This table holds calculated density of states near the Fermi level, distance to the site's neighbours, change in volume per atom and substitution energy for 8 point defects in crystals that contain titanium. The method was r2SCAN, and the unnamed program.

| crystal | crystal structure | defect | DOS within 0.4 eV of the Fermi level (states/eV per atom) | mean distance to neighbours (Å) | change in volume (%) | substitution energy (eV) |
|---|---|---|---|---|---|---|
| Zr2HfTiSi4 | Pm | W-doped, cell of 32 atoms | 0.3 | 2.6518 | -1.77 | 2.2 |
| Zr2Ti3N5 | R-3m | V-doped, cell of 40 atoms | 0.4 | 2.1481 | -0.42 | 1.7 |
| Ti4O5 | I4/m | W-doped, cell of 36 atoms | 0.4 | 2.1243 | 0.56 | 4.7 |
| TiPt3 | Cu3Au type | Ir-doped, cell of 32 atoms | 0.6 | 2.7519 | -0.27 | 0.0 |
| Ti | P6/mmm | Sc-doped, cell of 36 atoms | 1.0 | 3.0101 | 0.92 | 0.3 |
| Ti2Ga | P6_3/mmc | Zn-doped, cell of 36 atoms | 1.0 | 2.8093 | 0.00 | 1.0 |
| TiCo2 | cubic Laves | Pt-doped, cell of 24 atoms | 1.3 | 2.4370 | 2.44 | -0.7 |
| HfTi3 | P4/mmm | Ta-doped, cell of 32 atoms | 1.5 | 2.9851 | -0.77 | 0.1 |

- The data indicate that a lower substitution energy is usually found alongside a higher density of states near the Fermi level.
- Compared with Ir-doped TiPt3, Sc-doped Ti has a higher density of states near the Fermi level, 1.0 states/eV per atom against 0.6 states/eV per atom. Its substitution energy, however, is higher: 0.3 eV against 0.0 eV.
- The density of states near the Fermi level ranges from 0.3 states/eV per atom for W-doped Zr2HfTiSi4 to 1.5 states/eV per atom for Ta-doped HfTi3.

Energies are stated for neutral defects, where atoms are exchanged with the pure elements.